Entropy at 298 K, shear modulus and Poisson's ratio of crystals of space group Pm-3m

The entropy at 298 K, shear modulus and Poisson's ratio given below for 20 crystals of space group Pm-3m were obtained from PBEsol calculations performed with VASP 6.6.1. The mean atomic mass is fixed by the chemical formula and is therefore not a result of the calculations.

| crystal | mean atomic mass (u) | entropy at 298 K (J/(K·mol of atoms)) | shear modulus (GPa) | Poisson's ratio |
|---|---|---|---|---|
| NaAg3Cl4 | 61.1 | 44.49 | 11 | 0.3962 |
| Cs3RbI4 | 124.0 | 62.56 | 5 | 0.3045 |
| Rb3KI4 | 100.4 | 57.95 | 5 | 0.2931 |
| CsRb3Br4 | 88.6 | 55.72 | 7 | 0.2920 |
| RbK3I4 | 88.8 | 55.13 | 6 | 0.2883 |
| ScRh3B | 72.9 | 27.58 | 109 | 0.2858 |
| Pb4SeS3 | 125.5 | 46.97 | 31 | 0.2705 |
| La4Sb3As | 124.5 | 42.48 | 33 | 0.2669 |
| La4P3Te | 97.0 | 36.35 | 43 | 0.2609 |
| KNa3F4 | 23.0 | 31.12 | 25 | 0.2530 |
| Y4Bi3As | 132.2 | 42.05 | 38 | 0.2527 |
| Zr4PN3 | 54.7 | 23.68 | 131 | 0.2477 |
| Sc4SbP3 | 49.3 | 26.88 | 57 | 0.2455 |
| LaSc3P4 | 49.7 | 27.04 | 56 | 0.2414 |
| Y4BiAs3 | 98.7 | 36.72 | 48 | 0.2361 |
| Sr3CaO4 | 45.9 | 26.93 | 63 | 0.2340 |
| Mg8Si3Pb | 40.5 | 28.73 | 38 | 0.2072 |
| Sc4SN3 | 31.7 | 19.48 | 129 | 0.2038 |
| Lu3PbC | 148.8 | 38.32 | 70 | 0.1950 |
| Y3AlC | 61.1 | 31.02 | 66 | 0.1874 |

As a rule, though not in every case, the shear modulus is lower for crystals whose entropy at 298 K is higher. Lu3PbC and Mg8Si3Pb provide a counterexample. The entropy at 298 K of Lu3PbC is higher (38.32 J/(K·mol of atoms) against 28.73 J/(K·mol of atoms)), but the shear modulus of Lu3PbC is higher (70 GPa against 38 GPa).